Formation energies of crystals of space group I-4m2

For 7 crystals of space group I-4m2, the formation energies were calculated with PBE in GPAW, and the results are collected in the table. Mean atomic masses are given for reference. They follow from the chemical formulas and are not results of the calculations.

| crystal | formation energy (eV/atom) | mean atomic mass (u) |
|---|---|---|
| Si2Sn | 0.15 | 58.29 |
| SiGe2 | 0.03 | 57.78 |
| YAlIn2N4 | -0.40 | 50.19 |
| Sr2InCdBi4 | -0.44 | 154.80 |
| BaMnIrAs2 | -0.60 | 106.87 |
| PdPtSi | -0.66 | 109.86 |
| HfTiSi2O8 | -2.89 | 34.21 |

Knowing the mean atomic mass of a crystal in this table says little about its formation energy. Among these crystals, the formation energy is highest for Si2Sn and lowest for HfTiSi2O8, at 0.15 eV/atom and -2.89 eV/atom respectively.